For this sheet I ran r2SCAN calculations in VASP 6.6.1 on 9 crystals that contain silver. The table gives the resulting band gap, density and bulk modulus.

```
crystal     structure  band gap (eV)  density (g/cm³)  bulk modulus (GPa)
In3AgP2Te2      P-4m2          0.297            5.397                53.0
AlGaAg2Te4        I-4          1.142            5.569                46.9
AgCl        rock salt          1.422            5.594                50.9
YAgSi           P-62m          0.000            6.228                94.7
AlAg           P4/mmm          0.000            6.774               101.5
YAgGe           P-62m          0.000            7.226                91.1
NbAg           P4/mmm          0.000            9.645               154.6
InAg3           P-6m2          0.000            9.657                84.5
ThAg2          P6/mmm          0.000           10.824                90.2
```

I find the highest bulk modulus for NbAg (154.6 GPa) and the lowest for AlGaAg2Te4 (46.9 GPa). Crystals with a larger band gap mostly have a lower bulk modulus. Not every pair follows this. For AgCl the band gap is 1.422 eV and for AlGaAg2Te4 it is 1.142 eV, so AgCl has the larger band gap, yet the bulk modulus of AgCl, 50.9 GPa, is higher than that of AlGaAg2Te4, 46.9 GPa.